VASP calculations with PBE+rVV10L give the minimum direct gaps listed here for 8 crystals of three elements. All geometries come from an earlier relaxation with PBEsol. The atomic mass column is taken from the chemical formula alone.

```
crystal  structure  mean atomic mass (u)  minimum direct gap (eV)
W2MoO9        Cmmm                    51                    0.989
Li3AsO4     I4/mmm                    20                    2.117
RbAuO2        Cmcm                    79                    1.984
Ag2CO3      P2_1/m                    46                    1.201
LiInO2    I4_1/amd                    38                    2.590
TaBiO4        Cmmm                    76                    1.734
Si2CO6          C2                    18                    6.352
Ca2SnO4       Pbam                    38                    2.860
```

The mean atomic mass and the minimum direct gap tend to move in opposite directions: a higher mean atomic mass mostly comes with a smaller minimum direct gap. The trend fails for RbAuO2 against W2MoO9. Mean atomic mass: 79 u and 51 u. Minimum direct gap: 1.984 eV and 0.989 eV. So RbAuO2 has the higher mean atomic mass, yet its minimum direct gap is larger. Of all crystals here, Si2CO6 has the largest minimum direct gap and W2MoO9 the smallest.